The table that follows gathers 9 crystals of three elements together with their Young's modulus, mean nearest-neighbour distance and bulk modulus. The values are not measured but calculated, with SevenNet-l3i5 as implemented in SevenNet 0.13.0. Note that only the mean atomic mass is not calculated here: it is determined by the formula.

| crystal | Young's modulus (GPa) | mean nearest-neighbour distance (Å) | bulk modulus (GPa) | mean atomic mass (u) |
|---|---|---|---|---|
| SnSiO4 (C222_1) | 29 | 1.69 | 8.50 | 35 |
| Cu3SeC (Pmmm) | 74 | 2.11 | 90.58 | 56 |
| Ni6Bi5Sb (R32) | 92 | 2.64 | 91.16 | 127 |
| Zn2CuO3 (C2) | 55 | 1.98 | 115.18 | 40 |
| Al3As3N8 (Pm) | 187 | 1.82 | 155.67 | 30 |
| SrNbO3 (cubic perovskite) | 184 | 2.21 | 169.39 | 46 |
| HfSnO4 (P-42_1m) | 227 | 2.09 | 193.00 | 60 |
| Fe3Ni5B4 (Pm) | 229 | 2.09 | 214.20 | 42 |
| TaNb2C3 (Amm2) | 365 | 2.28 | 301.71 | 67 |

No crystal in the table exceeds TaNb2C3 in bulk modulus (301.71 GPa), and none falls below SnSiO4 (8.50 GPa). A higher Young's modulus goes, in most cases, with a higher bulk modulus. I note an exception in Cu3SeC and Zn2CuO3. Although Cu3SeC has a higher Young's modulus (74 GPa) than Zn2CuO3 (55 GPa), its bulk modulus of 90.58 GPa is lower than the 115.18 GPa found for Zn2CuO3.